Minimum optical phonon frequency, Poisson's ratio and Young's modulus for crystals that contain cobalt

We calculated the minimum optical phonon frequency, Poisson's ratio and Young's modulus for 16 crystals that contain cobalt with PBEsol in the unnamed code, and the results are listed below.

```json
[
  {"crystal": "CoCuSn4 (P4/mmm)", "min. optical phonon at Γ (cm⁻¹)": 64.55, "Poisson's ratio": 0.33, "Young's modulus (GPa)": 93},
  {"crystal": "Al2CoAg (Heusler)", "min. optical phonon at Γ (cm⁻¹)": 129.51, "Poisson's ratio": 0.36, "Young's modulus (GPa)": 126},
  {"crystal": "Al5Co (I4/mcm)", "min. optical phonon at Γ (cm⁻¹)": 137.68, "Poisson's ratio": 0.29, "Young's modulus (GPa)": 134},
  {"crystal": "TiCo2O4 (spinel)", "min. optical phonon at Γ (cm⁻¹)": 89.41, "Poisson's ratio": 0.38, "Young's modulus (GPa)": 144},
  {"crystal": "CoRuSi4 (C2/m)", "min. optical phonon at Γ (cm⁻¹)": 124.33, "Poisson's ratio": 0.35, "Young's modulus (GPa)": 179},
  {"crystal": "CrFeCoGe (F-43m)", "min. optical phonon at Γ (cm⁻¹)": 230.99, "Poisson's ratio": 0.38, "Young's modulus (GPa)": 181},
  {"crystal": "Ti2CoNi2Si4 (P3m1)", "min. optical phonon at Γ (cm⁻¹)": 105.54, "Poisson's ratio": 0.32, "Young's modulus (GPa)": 191},
  {"crystal": "AlCoCu (I4mm)", "min. optical phonon at Γ (cm⁻¹)": 210.44, "Poisson's ratio": 0.30, "Young's modulus (GPa)": 211},
  {"crystal": "CoPtSi (half-Heusler)", "min. optical phonon at Γ (cm⁻¹)": 232.69, "Poisson's ratio": 0.34, "Young's modulus (GPa)": 212},
  {"crystal": "Al4CoNi2Ir (Pmmm)", "min. optical phonon at Γ (cm⁻¹)": 126.71, "Poisson's ratio": 0.30, "Young's modulus (GPa)": 231},
  {"crystal": "Co2SiGe (P2_1)", "min. optical phonon at Γ (cm⁻¹)": 121.07, "Poisson's ratio": 0.29, "Young's modulus (GPa)": 270},
  {"crystal": "NbAl5Co4 (P4/mmm)", "min. optical phonon at Γ (cm⁻¹)": 98.92, "Poisson's ratio": 0.25, "Young's modulus (GPa)": 277},
  {"crystal": "Al5Co4Pt (P4/mmm)", "min. optical phonon at Γ (cm⁻¹)": 63.00, "Poisson's ratio": 0.26, "Young's modulus (GPa)": 279},
  {"crystal": "Mn4FeCo3 (P4/mmm)", "min. optical phonon at Γ (cm⁻¹)": 122.86, "Poisson's ratio": 0.29, "Young's modulus (GPa)": 284},
  {"crystal": "ZrCo6Si6 (P6/mmm)", "min. optical phonon at Γ (cm⁻¹)": -97.39, "Poisson's ratio": 0.24, "Young's modulus (GPa)": 346},
  {"crystal": "Co2WMo (Cmmm)", "min. optical phonon at Γ (cm⁻¹)": 70.42, "Poisson's ratio": 0.30, "Young's modulus (GPa)": 354}
]
```

As a general tendency, the Young's modulus is lower where the Poisson's ratio is higher. The trend is not followed by CoPtSi and Al5Co. The Poisson's ratio of CoPtSi is higher (0.34, against 0.29 for Al5Co), while the Young's modulus of CoPtSi, at 212 GPa, is higher than the 134 GPa of Al5Co. A quick word on reading this table: a negative phonon frequency here stands for an imaginary frequency. It tells us that the structure is not stable in this form.